The table lists the minimum direct gap and density of 13 crystals of three elements. The values were calculated with BLYP in Quantum ESPRESSO 7.5. The mean atomic mass comes from the formula alone, not from the calculations.

| crystal | structure | minimum direct gap (eV) | mean atomic mass (u) | density (g/cm³) |
|---|---|---|---|---|
| Ba3PbF8 | Pm-3m | 5.75 | 64.3 | 5.197 |
| SrHfO3 | cubic perovskite | 4.11 | 62.8 | 7.168 |
| NbFeP | half-Heusler | 1.18 | 59.9 | 6.648 |
| LaOF | half-Heusler | 4.64 | 58.0 | 5.821 |
| LaOF | R-3m | 4.19 | 58.0 | 5.753 |
| LuNbO4 | P-4m2 | 2.04 | 55.3 | 7.878 |
| HfTiO4 | P-4m2 | 2.37 | 48.4 | 7.196 |
| YCuO2 | P6_3/mmc | 2.71 | 46.1 | 4.742 |
| Al2AsP | R3m | 1.94 | 40.0 | 2.890 |
| YSc2N3 | I4/mmm | 0.46 | 36.8 | 4.678 |
| Mg3PbF8 | Pm-3m | 5.10 | 36.0 | 4.731 |
| ScNbO4 | P2/c | 3.38 | 33.6 | 4.562 |
| YAl3O6 | R3 | 4.97 | 26.6 | 4.329 |

Ba3PbF8 has the largest minimum direct gap in the table (5.75 eV). The smallest belongs to YSc2N3 (0.46 eV). These crystals show no clear trend in the density with the minimum direct gap.

Volumes calculated with BLYP are usually slightly larger than measured, so the densities come out slightly too low.